We calculated the effective electron mass and band gap of 6 crystals of space group Cmmm with GLLB-SC, using GPAW. The results are summarized in the table. All geometries had been relaxed with r2SCAN prior to the calculations reported here. The mean atomic mass comes from the formula of each crystal rather than from the calculations.

| crystal | mean atomic mass (u) | electron mass (mₑ) | band gap (eV) |
|---|---|---|---|
| HfSn3O8 | 55.2 | 0.3 | 4.2 |
| Sr2Cl2O | 52.4 | 0.5 | 7.2 |
| Ca2OF2 | 26.8 | 0.7 | 6.7 |
| SiGeO4 | 27.5 | 0.4 | 5.5 |
| Ba2SrTi3O9 | 43.3 | 0.8 | 3.8 |
| SnBrCl | 78.0 | 0.3 | 2.8 |

On the whole, the mean atomic mass and the effective electron mass move in opposite directions: a higher mean atomic mass mostly goes with a smaller effective electron mass. For Sr2Cl2O and SiGeO4, the relation is reversed. The mean atomic mass of Sr2Cl2O is higher (52.4 u against 27.5 u), but its effective electron mass is larger (0.5 mₑ against 0.4 mₑ).